**Maximum atomic spin moment and maximum gap near the Fermi level of point defects in crystals that contain silicon**

In the table that follows, each of 11 point defects in crystals that contain silicon is listed with its maximum atomic spin moment and maximum gap near the Fermi level, as calculated in GPAW 26.7.0 with PBE. We start from structures that had already been relaxed with LDA.

| crystal | crystal structure | defect | max. spin moment of an atom (μB) | max. gap near the Fermi level (eV) |
|---|---|---|---|---|
| SiO2 | P4_12_12 | F interstitial, cell of 25 atoms | 0.2 | 5.5 |
| SiGeO4 | Pc | B-doped, cell of 24 atoms | 0.2 | 4.4 |
| Si2GeN4 | Pm | Ge vacancy (site 2 of 2), cell of 27 atoms | 0.4 | 3.1 |
| Si3SnO8 | Cmmm | 12.5% N | 0.3 | 2.9 |
| SnSiO4 | Cmmm | Si vacancy, cell of 23 atoms | 0.4 | 2.6 |
| Si3Ge3N8 | Pm | Ge vacancy (site 1 of 3), cell of 27 atoms | 0.4 | 2.6 |
| Si3N4 | I-43d | C-doped, cell of 28 atoms | 0.2 | 2.5 |
| HfSi2N4 | Pm | 25% Ga | 0.2 | 2.1 |
| SiGeN2O | Cc | N interstitial, cell of 31 atoms | 0.3 | 1.6 |
| In2Si2O7 | C2/m | 14.3% N | 0.3 | 1.6 |
| Si9Ge3N16 | P1 | N vacancy (site 7 of 16), cell of 27 atoms | 0.2 | 1.6 |

The 6 crystals that contain nitrogen have a mean maximum gap near the Fermi level of 2.2 eV, while the others average 3.4 eV. Sorting the crystals by maximum atomic spin moment leaves the maximum gap near the Fermi level scattered, so within this table the two are not clearly related.